The values of lattice parameter a and bulk modulus below were calculated, not measured. They cover 15 crystals with the zinc-blende structure and were obtained with PBE in SIESTA.

```
crystal  a (Å)  bulk modulus (GPa)
RbF      6.236               20.37
CdTe     6.628               35.99
ZnTe     6.247               38.81
InAs     6.220               49.01
AlAs     5.762               66.40
AlP      5.530               80.63
CdO      5.143               96.31
SnC      5.129              112.25
BAs      4.853              123.18
CuO      4.542              134.79
GaN      4.571              154.26
BP       4.578              160.47
AlN      4.408              188.26
SiC      4.398              214.00
TaC      4.828              230.44
```

Where the lattice parameter a is larger, the bulk modulus is usually lower. TaC and CuO go against the tendency. The lattice parameter a is larger for TaC, at 4.828 Å against 4.542 Å. Its bulk modulus is still higher, at 230.44 GPa against 134.79 GPa.

The bulk modulus ranges from 20.37 GPa for RbF to 230.44 GPa for TaC. With a lattice parameter a of 4.853 Å, BAs nearly matches TaC at 4.828 Å. The bulk modulus is 123.18 GPa for BAs but 230.44 GPa for TaC. In the series AlN 188.26 GPa, AlP 80.63 GPa, AlAs 66.40 GPa, one element moves down a group. The bulk modulus falls at each step.